Calculated density, density of states near the Fermi level and mean nearest-neighbour distance of crystals of four elements

For 9 crystals of four elements, the table lists density, density of states near the Fermi level and mean nearest-neighbour distance. These are calculated values, obtained with PBE in VASP 6.6.1. Just to be clear, the mean atomic masses are not computed results but are simply derived from the formulae.

| crystal | structure | mean atomic mass (u) | density (g/cm³) | DOS within 0.2 eV of the Fermi level (states/eV per atom) | mean nearest-neighbour distance (Å) |
|---|---|---|---|---|---|
| Mg2TiCrO6 | P4/mmm | 24 | 3.8 | 0.3 | 2.0323 |
| CaLaTa2O6 | Fm-3m | 64 | 8.0 | 0.3 | 2.1929 |
| VW2Si4Ge2 | Fmmm | 75 | 8.9 | 0.3 | 2.6187 |
| Co3PdSi3Ge | Pm | 55 | 7.1 | 0.4 | 2.3138 |
| HfTa2NbN4 | Cmmm | 86 | 13.0 | 0.4 | 2.2146 |
| RbNaNbSe2 | P3m1 | 72 | 4.2 | 0.5 | 2.8563 |
| Hf2NbMoN4 | I-4m2 | 75 | 11.2 | 0.5 | 2.2130 |
| LuCoNiO4 | R3m | 51 | 7.3 | 0.6 | 1.9625 |
| Zr2TiVN4 | P4mm | 42 | 6.4 | 0.6 | 2.1062 |

If you compare two crystals, the one with the higher mean atomic mass usually has the higher density as well. The trend breaks down for RbNaNbSe2 and LuCoNiO4. Although RbNaNbSe2 has the higher mean atomic mass of the two (72 u and 51 u), its density is lower than that of LuCoNiO4 (4.2 g/cm³ and 7.3 g/cm³). You might expect RbNaNbSe2 to be denser than LuCoNiO4, given its heavier atoms. It isn't, because they are spread out more (28.3 Å³ per atom against 11.6 Å³). Split the table into the 3 crystals that contain nitrogen and the rest, and the mean density is 10.2 g/cm³ in the first group and 6.5 g/cm³ in the second.

The calculations don't establish that all of these crystals can be made. Some are purely hypothetical.